Crystals that contain selenium and their calculated minimum direct gap and mean nearest-neighbour distance

The table below lists the minimum direct gap and mean nearest-neighbour distance of 7 crystals that contain selenium, calculated with PBEsol+D3(BJ)-ATM in the unnamed code. The mean atomic mass was obtained from the formula and not from the calculations.

| crystal | structure | mean atomic mass (u) | minimum direct gap (eV) | mean nearest-neighbour distance (Å) |
|---|---|---|---|---|
| WSe2 | P6_3/mmc | 113.93 | 1.658 | 2.51 |
| WSeS | R3m | 98.29 | 1.927 | 2.43 |
| Hf4Se3S5 | Cm | 92.60 | 0.452 | 2.54 |
| GaInSe2 | P-6m2 | 85.62 | 0.510 | 2.52 |
| WMoSe2S2 | P-6m2 | 83.64 | 1.292 | 2.45 |
| Mg4TeSe3 | Pm-3m | 57.72 | 1.256 | 2.76 |
| MoSe2 | P6_3/mmc | 84.63 | 1.545 | 2.51 |

The largest mean nearest-neighbour distance in the table is that of Mg4TeSe3, at 2.76 Å, whereas WSeS, at 2.43 Å, has the smallest. As a rule, though not without exceptions, crystals whose minimum direct gap is larger have a smaller mean nearest-neighbour distance. Not all crystals follow this pattern. The minimum direct gap is larger for WSe2 (1.658 eV) than for WMoSe2S2 (1.292 eV), whereas the mean nearest-neighbour distance of WSe2 (2.51 Å) is larger than that of WMoSe2S2 (2.45 Å).